### Crystals that contain nickel: mean nearest-neighbour distance and maximum atomic spin moment

These 16 crystals that contain nickel are listed with their mean nearest-neighbour distance and maximum atomic spin moment, which we calculated with PBEsol in VASP 6.6.1.

| crystal | mean nearest-neighbour distance (Å) | max. spin moment of an atom (μB) |
|---|---|---|
| FeNi2Pt3 (P2/m) | 2.608 | 2.91 |
| Mn4Al5Ni (P4/mmm) | 2.542 | 2.22 |
| MnFeNi3Cu3 (P-4m2) | 2.498 | 3.46 |
| NiIr (P-3m1) | 2.495 | 0.05 |
| Co3NiRu3 (R3m) | 2.493 | 1.43 |
| MnNiSe2 (P-3m1) | 2.493 | 3.46 |
| Fe6Co2NiPt3 (Amm2) | 2.487 | 2.72 |
| CoNi2Pd (Pmm2) | 2.485 | 1.80 |
| Ni3Pd (P-6m2) | 2.464 | 0.69 |
| Mn2CoNi (P4/mmm) | 2.458 | 3.17 |
| FeCo4Ni3 (P-6m2) | 2.440 | 2.48 |
| Fe3Co3Ni5Pt (Pm) | 2.433 | 2.75 |
| Fe3Ni2Pt (P3m1) | 2.423 | 2.79 |
| BaSrNiMoO6 (F-43m) | 2.105 | 1.56 |
| CoNiF4 (P2_1/c) | 1.986 | 2.60 |
| Fe6NiPtB8 (C2) | 1.965 | 1.29 |

Looking at mean nearest-neighbour distance, the range runs from 1.965 Å for Fe6NiPtB8 up to 2.608 Å for FeNi2Pt3. In this table, maximum atomic spin moment and mean nearest-neighbour distance show no clear relation.